## Calculated density of states near the Fermi level and work function of films with (010) faces

The density of states near the Fermi level and work function of 8 films with (010) faces were calculated with VASP at the PBEsol level and are collected in the table. The geometries used here come from an earlier relaxation with PBE.

| crystal | crystal structure | film | DOS within 0.2 eV of the Fermi level (states/eV per atom) | work function (eV) |
|---|---|---|---|---|
| Nb3V2W(010) | – | 14 Å, W at the surface | 1.248 | 4.76 |
| VNiPt(010) | Imm2 | 9.1 Å | 1.336 | 4.66 |
| CoNiSiGe(010) | Pmc2_1 | 17.8 Å | 0.378 | 4.38 |
| CoWP(010) | Pnma | 3.8 Å | 1.069 | 4.63 |
| Ta3Nb(010) | Cmmm | 4.7 Å | 1.354 | 4.62 |
| Ti2CrN3(010) | Immm | 8.4 Å | 0.375 | 3.48 |
| Cu2GeSe3(010) | Imm2 | 5.9 Å | 0.258 | 4.97 |
| TiTaSi2(010) | Cmmm | 11.4 Å | 0.617 | 3.96 |

Knowing the work function of a crystal here says little about its density of states near the Fermi level. At the top end, Ta3Nb(010) reaches a density of states near the Fermi level of 1.354 states/eV per atom, and at the bottom end Cu2GeSe3(010) has 0.258 states/eV per atom.